Formation energy, density and volume per atom of crystals that contain gallium

For 10 crystals that contain gallium we calculated the formation energy, density and volume per atom with PET-MAD-S 1.6, using UPET, and collected the results in the table below.

| crystal | structure | formation energy (eV/atom) | density (g/cm³) | volume per atom (Å³) |
|---|---|---|---|---|
| Al3GaBiSb3 | Pmm2 | −0.1847 | 5.00 | 30.067 |
| AlGaIn4As6 | P3m1 | −0.3982 | 5.24 | 26.553 |
| GaPb | I-4m2 | 0.2046 | 8.86 | 25.955 |
| GaCd2AgS4 | Pmn2_1 | −0.7484 | 4.70 | 23.443 |
| Y3GaP4 | Pm-3m | −1.3011 | 4.31 | 22.176 |
| Sr2Ta2GaIr4 | C2/m | −0.5339 | 11.55 | 21.979 |
| Al3Ga4As4P3 | R3m | −0.5477 | 4.10 | 21.765 |
| GaIn3P4 | I-43m | 0.1261 | 5.67 | 19.682 |
| Ga4AsN3 | P3m1 | −0.3593 | 6.00 | 13.691 |
| Li2GaPt | F-43m | −0.7044 | 8.52 | 13.578 |

Within this set, there is no clear link between volume per atom and density. Mean atomic mass divided by volume per atom gives the density. In the units used here, u and Å³, a factor of 1.6605 turns this into g/cm³. Of the crystals in the table, 3 contain aluminium. Their volume per atom averages 26.128 Å³, while the other crystals average 20.072 Å³.